Crystals of space group R3m that contain sulfur: formation energy and density

Listed are 11 crystals of space group R3m that contain sulfur. For each, formation energy and density were calculated with LDA, using GPAW.

| crystal | formation energy (eV/atom) | density (g/cm³) |
|---|---|---|
| Sc2CS | −0.9071 | 2.97 |
| MgZnS2 | −1.1929 | 3.17 |
| ZnAlPS | −0.7668 | 3.35 |
| CuSiPS | −0.4201 | 3.76 |
| CuSiAsS | −0.3416 | 4.50 |
| GaInS2 | −0.6431 | 4.57 |
| MgSnSeS | −0.8930 | 4.89 |
| InCdPS | −0.4508 | 4.97 |
| CeZrS2O2 | −2.7013 | 5.17 |
| VCu3Se3S | −0.5192 | 5.41 |
| MoSeS | −0.9158 | 6.40 |

Across the listed crystals, density and formation energy vary without a clear connection.